# Computed effective hole mass, formation energy and band gap for crystals that contain barium

The following table holds effective hole mass, formation energy and band gap of 8 crystals that contain barium, as computed with PBEsol in VASP.

| crystal | structure | hole mass (mₑ) | formation energy (eV/atom) | band gap (eV) |
|---|---|---|---|---|
| BaCa2P2 | Cmc2_1 | 0.518 | −1.0978 | 0.7 |
| Ba3SrS6 | Imm2 | 1.068 | −1.7016 | 1.3 |
| CsRb3Ba4I12 | Pm | 0.951 | −1.8818 | 3.6 |
| Ba2HI2F | P2_1/m | 1.257 | −2.2094 | 3.2 |
| Ba2SnO4 | Pnma | 1.291 | −2.2951 | 2.8 |
| BaSrMo2O8 | I-4 | 2.675 | −2.6325 | 3.8 |
| Ba2SrZr2Nb2O12 | R-3m | 1.332 | −3.1707 | 2.1 |
| Ba2ScTaO6 | Pmm2 | 1.635 | −3.2711 | 1.2 |

The effective hole mass spans from 0.518 mₑ for BaCa2P2 to 2.675 mₑ for BaSrMo2O8. The effective hole mass and the formation energy tend to move in opposite directions: a larger effective hole mass usually comes with a lower formation energy. Not every pair follows the pattern. For Ba3SrS6 and CsRb3Ba4I12, the effective hole masses are 1.068 mₑ and 0.951 mₑ, so Ba3SrS6 has the larger effective hole mass, yet the formation energies are −1.7016 eV/atom and −1.8818 eV/atom, and the formation energy of Ba3SrS6 is the higher one. Among these crystals, 4 contain oxygen. Their effective hole mass averages 1.733 mₑ, while the rest average 0.949 mₑ.